**Entropy at 298 K, Grüneisen parameter, longitudinal speed of sound and formation energy for crystals that contain titanium**

We calculated the entropy at 298 K, Grüneisen parameter, longitudinal speed of sound and formation energy for 11 crystals that contain titanium with PET-OMAD-S in UPET, and the results are listed below.

| crystal | entropy at 298 K (J/(K·mol of atoms)) | Grüneisen parameter at 300 K | longitudinal speed of sound (km/s) | formation energy (eV/atom) |
|---|---|---|---|---|
| Ti3Ga (P6_3/mmc) | 28.88 | 0.15 | 6.0 | -0.3511 |
| ZrTi2B6 (R-3m) | 10.65 | 0.95 | 10.1 | -1.0761 |
| Hf2TiN3 (I4/mmm) | 20.07 | 1.34 | 6.4 | -1.9333 |
| TiSi2 (Cmcm) | 20.32 | 1.47 | 8.0 | -0.6700 |
| Ti2Ag (I4/mmm) | 32.66 | 1.49 | 4.6 | -0.0771 |
| TiTaNb2 (Heusler) | 38.71 | 1.61 | 4.1 | 0.0213 |
| TiTaNbC3 (I4mm) | 17.77 | 1.63 | 7.3 | -0.7971 |
| ZrTi2C3 (I4/mmm) | 15.16 | 1.65 | 8.9 | -0.8546 |
| Ti3Pt (Pm-3n) | 30.64 | 1.68 | 5.2 | -0.6767 |
| Hf2TiN3 (P-3m1) | 20.32 | 1.89 | 6.2 | -1.9276 |
| TiGa3N4 (Pm-3m) | 18.68 | 2.67 | 8.0 | -0.5105 |

There is a tendency here: a higher entropy at 298 K usually goes along with a higher formation energy. Hf2TiN3 (I4/mmm) and ZrTi2C3 go against this. With 20.07 J/(K·mol of atoms), Hf2TiN3 (I4/mmm) has the higher entropy at 298 K (for ZrTi2C3 it is 15.16 J/(K·mol of atoms)), but the formation energy of Hf2TiN3 (I4/mmm), -1.9333 eV/atom, is lower than that of ZrTi2C3, -0.8546 eV/atom.

Here is one more case that breaks the pattern. The entropy at 298 K is higher for Hf2TiN3 (P-3m1) (20.32 J/(K·mol of atoms)) than for TiTaNbC3 (17.77 J/(K·mol of atoms)), yet the formation energy of Hf2TiN3 (P-3m1), -1.9276 eV/atom, is lower than the -0.7971 eV/atom found for TiTaNbC3. Of all the crystals in the table, TiTaNb2 has the highest formation energy, 0.0213 eV/atom, and Hf2TiN3 (I4/mmm) has the lowest, -1.9333 eV/atom. The entropy at 298 K is almost equal for Hf2TiN3 (I4/mmm) (20.07 J/(K·mol of atoms)) and TiSi2 (20.32 J/(K·mol of atoms)). Their formation energy, however, differs clearly, with -1.9333 eV/atom for Hf2TiN3 (I4/mmm) and -0.6700 eV/atom for TiSi2.